Films with (11-20) faces that contain germanium compared by minimum direct gap and ionisation energy

What follows is a table of minimum direct gap and ionisation energy for 10 films with (11-20) faces that contain germanium, all of it calculated with PBE in Quantum ESPRESSO.

```
crystal          crystal structure                     film  minimum direct gap (eV)  ionisation energy (eV)
Si2Ge3Sn(11-20)               P3m1          6.1 Å, H-capped                      1.5                    4.75
Ge2Sn(11-20)                  P3m1          4.3 Å, H-capped                      1.8                    4.96
CdGe2Te3(11-20)                  –  13 Å, Cd at the surface                      0.9                    4.70
CsGeCl3(11-20)                 R3m                    3.9 Å                      3.5                    5.88
Ge(11-20)                 P6_3/mmc          8.1 Å, H-capped                      1.5                    4.67
GeSn2C(11-20)                 P3m1                    7.9 Å                      0.6                    4.45
Si2Ge(11-20)                  P3m1          3.9 Å, H-capped                      2.1                    5.08
GeSn(11-20)                   R-3m          4.4 Å, H-capped                      1.6                    4.99
RbKGeF6(11-20)                P3m1                    8.8 Å                      5.3                    7.97
Si5Ge(11-20)                  P3m1          7.8 Å, H-capped                      1.2                    4.73
```

Crystals with a larger minimum direct gap mostly turn out to have a higher ionisation energy as well. Ge(11-20) and Si5Ge(11-20) break the pattern. With 1.5 eV, Ge(11-20) has the larger minimum direct gap (against 1.2 eV for Si5Ge(11-20)), while its ionisation energy of 4.67 eV is lower than the 4.73 eV of Si5Ge(11-20). RbKGeF6(11-20) has the highest ionisation energy here (7.97 eV), while GeSn2C(11-20) sits at the other end with 4.45 eV.